For 13 crystals of space group I-4m2 that contain sulfur, I calculated the density, lattice parameter a and band gap with PBE+D3(BJ) in CP2K 2026.2. The results are in the table below. The column for mean atomic mass requires no calculation, since it follows from the formula.

```
crystal     density (g/cm³)  a (Å)  mean atomic mass (u)  band gap (eV)
Zn2CdS3               4.394  3.903                 56.56          1.596
Mg5TeSe2S2            2.988  4.250                 47.12          1.831
In2CuPS2              4.736  4.041                 64.71          0.000
LaAlS3                3.412  3.974                 52.41          0.182
In2CuAsS2             5.073  4.106                 72.04          0.000
Zn3SeS2               4.554  3.880                 56.54          1.711
Zn5TeSe2S2            4.986  4.011                 67.66          1.085
In2CuSbS2             5.213  4.254                 79.84          0.000
Cd3SeS2               5.021  4.217                 80.05          0.846
Cd5TeSe2S2            5.312  4.349                 91.17          0.478
Hg3SeS2               7.541  4.264                124.14          0.000
Mg3SeS2               2.491  4.088                 36.00          2.775
Hg5TeSe2S2            7.647  4.397                135.26          0.000
```

There is a general tendency for the density to be higher where the lattice parameter a is larger. For Mg5TeSe2S2 and Zn5TeSe2S2 the tendency is reversed. The lattice parameter a is 4.250 Å for Mg5TeSe2S2 and 4.011 Å for Zn5TeSe2S2, while the density is 2.988 g/cm³ and 4.986 g/cm³, so that the density of Mg5TeSe2S2 is lower despite its larger lattice parameter a. Comparing Mg3SeS2 with Zn3SeS2 gives a further counterexample: the lattice parameter a is 4.088 Å for Mg3SeS2 and 3.880 Å for Zn3SeS2, whereas the density is 2.491 g/cm³ for Mg3SeS2 and 4.554 g/cm³ for Zn3SeS2, so the density of Mg3SeS2 is lower despite its larger lattice parameter a. For In2CuAsS2 and Mg3SeS2, the lattice parameter a hardly differs (4.106 Å against 4.088 Å), while the density differs clearly (5.073 g/cm³ against 2.491 g/cm³).